### Computed densities of states near the Fermi level for crystals of space group R3m

In the following table, 9 crystals of space group R3m are compared by their densities of states near the Fermi level, as calculated with LDA in FLEUR MaX-R8.1. The geometries come from an earlier relaxation with PBE+D3(BJ). The mean atomic mass is not a calculated result but follows directly from the chemical formula.

| crystal | mean atomic mass (u) | DOS within 0.2 eV of the Fermi level (states/eV per atom) |
|---|---|---|
| Cd2BiCl | 117.3 | 0.207 |
| AlGaTeSe2 | 76.4 | 0.261 |
| SiPbSb2 | 119.7 | 0.319 |
| GaSbTe3 | 114.9 | 0.347 |
| AlAuBrN | 79.5 | 0.450 |
| ReMoSe2S2 | 84.0 | 0.508 |
| TaS2 | 81.7 | 0.743 |
| TaSe2 | 113.0 | 0.800 |
| TaTe2 | 145.4 | 0.884 |

Of the crystals listed, TaTe2 has the highest density of states near the Fermi level, at 0.884 states/eV per atom, and Cd2BiCl has the lowest, at 0.207 states/eV per atom. The density of states near the Fermi level and the mean atomic mass of these crystals show no evident connection.